**Computed formation energy, volume per atom and lattice parameter c for a set of crystals of space group P-31c**

We calculated the formation energy, volume per atom and lattice parameter c of 9 crystals of space group P-31c with SevenNet-0 in SevenNet. The results are collected in the table below. The mean atomic mass follows from the chemical formula alone, so it is not a calculated result.

| crystal | formation energy (eV/atom) | mean atomic mass (u) | volume per atom (Å³) | c (Å) |
|---|---|---|---|---|
| SrLiAlF6 | -3.5611 | 26.2 | 13.27 | 10.36 |
| CaLiAlF6 | -3.5580 | 20.9 | 12.10 | 9.75 |
| LiMgAlF6 | -3.3963 | 19.1 | 10.25 | 8.86 |
| LiZnAlF6 | -2.9792 | 23.7 | 10.48 | 8.88 |
| Cu5HgSbO6 | -0.6361 | 56.6 | 12.61 | 11.58 |
| Ag5HgSbO6 | -0.5195 | 73.7 | 15.11 | 12.59 |
| Au5HgSbO6 | -0.3302 | 107.9 | 15.37 | 12.41 |
| Sn6O | -0.1883 | 104.0 | 23.50 | 11.14 |
| Ge6O | 0.0821 | 64.5 | 17.36 | 9.80 |

Ge6O has the highest formation energy, 0.0821 eV/atom. SrLiAlF6 has the lowest, -3.5611 eV/atom. Crystals with a higher mean atomic mass mostly have a higher formation energy as well. This is a tendency, not a strict rule. The tendency does not hold for SrLiAlF6 and LiMgAlF6. For SrLiAlF6, the mean atomic mass is 26.2 u and the formation energy is -3.5611 eV/atom. For LiMgAlF6, they are 19.1 u and -3.3963 eV/atom. So SrLiAlF6 has the higher mean atomic mass but the lower formation energy. Au5HgSbO6 and Ge6O break the tendency too. The mean atomic mass of Au5HgSbO6 is higher, at 107.9 u compared with 64.5 u for Ge6O, but its formation energy is lower, at -0.3302 eV/atom compared with 0.0821 eV/atom. The series Cu5HgSbO6 -0.6361 eV/atom, Ag5HgSbO6 -0.5195 eV/atom, Au5HgSbO6 -0.3302 eV/atom differs in one element only, which moves down a group of the periodic table. Along the series the formation energy increases at every step.